Here we compare 8 point defects in crystals that contain hafnium. For each one the table gives the defect formation energy and density of states near the Fermi level. The values come from PBEsol calculations in GPAW.

| crystal | crystal structure | defect | defect formation energy (eV) | DOS within 0.4 eV of the Fermi level (states/eV per atom) |
|---|---|---|---|---|
| HfN | rock salt | Hf vacancy, cell of 31 atoms | -1.281 | 0.3 |
| ZrHfN2 | P-6m2 | Hf-on-Zr antisite, cell of 36 atoms | 0.116 | 0.2 |
| HfTiC2 | R-3m | O interstitial, cell of 29 atoms | 1.208 | 0.2 |
| ZrHf3C4 | Cmmm | C vacancy (next to 4 Hf and 2 Zr), cell of 31 atoms | 1.253 | 0.2 |
| Zr3HfN4 | Pm-3m | H interstitial, cell of 33 atoms | 1.344 | 0.3 |
| Hf3Ge2 | P4/mbm | Hf vacancy (6-fold site), cell of 29 atoms | 2.113 | 0.6 |
| ZrHf9 | P-6m2 | Zr vacancy, cell of 39 atoms | 2.165 | 0.9 |
| Hf2Ge | I4/mcm | Hf vacancy, cell of 23 atoms | 4.199 | 0.7 |

Crystals with a higher defect formation energy mostly have a higher density of states near the Fermi level as well. An exception is the C vacancy in ZrHf3C4 against the Hf vacancy in HfN. Its defect formation energy is higher (1.253 eV against -1.281 eV), yet its density of states near the Fermi level is lower (0.2 states/eV per atom against 0.3 states/eV per atom). The Hf vacancy in HfN shows the lowest defect formation energy, -1.281 eV. The Hf vacancy in Hf2Ge shows the highest, 4.199 eV.

We treat the defects as neutral. The energies refer to atoms exchanged with the pure elements.